# Computed defect formation energy and maximum shift of a host atom for point defects in crystals that contain hafnium

The table lists defect formation energy and maximum shift of a host atom for 12 point defects in crystals that contain hafnium. All values were calculated with PET-OMat-S in UPET.

| crystal | crystal structure | defect | defect formation energy (eV) | max. shift of a host atom (Å) |
|---|---|---|---|---|
| ZrHfCN | R3m | C-on-N antisite, cell of 28 atoms | 1.7 | 0.014 |
| Zr3HfO8 | P-4m2 | Hf-on-Zr antisite (site 1 of 2), cell of 48 atoms | −0.3 | 0.016 |
| HfMo2 | cubic Laves | H interstitial, cell of 25 atoms | −0.1 | 0.050 |
| HfWN2 | P-6m2 | W-on-Hf antisite, cell of 36 atoms | 2.4 | 0.054 |
| Hf2Al3Cu | R-3m | Al-on-Cu antisite, cell of 24 atoms | −0.1 | 0.089 |
| HfRe2 | P6_3/mmc | Re-on-Hf antisite, cell of 36 atoms | 1.2 | 0.089 |
| HfPdSi | Pnma | Si vacancy, cell of 23 atoms | 2.7 | 0.095 |
| ZrHf4N5 | C2/m | H interstitial, cell of 31 atoms | 1.2 | 0.117 |
| Hf6NiSb2 | P-62m | Sb vacancy, cell of 26 atoms | 3.3 | 0.126 |
| Hf2Mo2C3 | R3m | C vacancy (site 1 of 3), cell of 27 atoms | 1.7 | 0.136 |
| HfMoN2 | P-6m2 | Mo-on-Hf antisite, cell of 32 atoms | 2.8 | 0.167 |
| Th3HfPd12 | P-3m1 | Th vacancy (site 1 of 2), cell of 31 atoms | 4.5 | 0.260 |

The maximum shift of a host atom and the defect formation energy tend to go together. A larger maximum shift of a host atom usually comes with a higher defect formation energy. Not every pair fits. For the Al-on-Cu antisite in Hf2Al3Cu the maximum shift of a host atom is 0.089 Å, for the C-on-N antisite in ZrHfCN it is 0.014 Å, so the Al-on-Cu antisite in Hf2Al3Cu has the larger maximum shift of a host atom. Its defect formation energy, −0.1 eV, is still lower than that of the C-on-N antisite in ZrHfCN, 1.7 eV. The Th vacancy in Th3HfPd12 has the highest defect formation energy in the table, 4.5 eV. The Hf-on-Zr antisite in Zr3HfO8 has the lowest defect formation energy, −0.3 eV.